Results for antimony-doped crystals: density of states near the Fermi level and substitution energy

The table below lists the density of states near the Fermi level and substitution energy of 15 antimony-doped crystals, which I calculated with PBEsol in VASP 6.6.1.

| crystal | crystal structure | defect | DOS within 0.4 eV of the Fermi level (states/eV per atom) | substitution energy (eV) |
|---|---|---|---|---|
| SiP2 | Pa-3 | Sb-doped, cell of 24 atoms | 0.14 | 1.611 |
| Si4Ge3C | Amm2 | Sb-doped, cell of 32 atoms | 0.15 | 0.815 |
| Ge3Pb | P-4m2 | Sb-doped, cell of 32 atoms | 0.16 | −0.178 |
| Pt2Si | I4/mmm | Sb-doped, cell of 24 atoms | 0.25 | 2.149 |
| Cu2GeSe2S | Imm2 | Sb-doped, cell of 30 atoms | 0.28 | 0.408 |
| WSiC2 | P3m1 | Sb-doped, cell of 32 atoms | 0.30 | 2.525 |
| TaSi2 | P6_422 | Sb-doped, cell of 27 atoms | 0.31 | 1.839 |
| ZrHfTaSe6 | – | Sb-doped, sheet, cell of 27 atoms | 0.31 | 1.824 |
| ZrTiSi4 | Amm2 | Sb-doped, cell of 30 atoms | 0.32 | 1.228 |
| Hf2Ti2NbN5 | R3m | Sb-doped, cell of 40 atoms | 0.38 | 6.114 |
| Cr2NiO4 | spinel | Sb-doped, cell of 28 atoms | 0.43 | 1.085 |
| Co2NiS4 | spinel | Sb-doped, cell of 28 atoms | 0.48 | 2.380 |
| HfNi2Si2 | I4/mmm | Sb-doped, cell of 25 atoms | 0.49 | 1.971 |
| RuO2 | P4_2/mnm | Sb-doped, cell of 24 atoms | 0.61 | −0.656 |
| Fe | bcc | Sb-doped, cell of 32 atoms | 0.91 | 0.359 |

The density of states near the Fermi level ranges from 0.14 states/eV per atom for Sb-doped SiP2 to 0.91 states/eV per atom for Sb-doped Fe. The densities of states near the Fermi level show no clear dependence on the substitution energies in this table. The defects are neutral, and their energies are for atoms exchanged with the pure elements.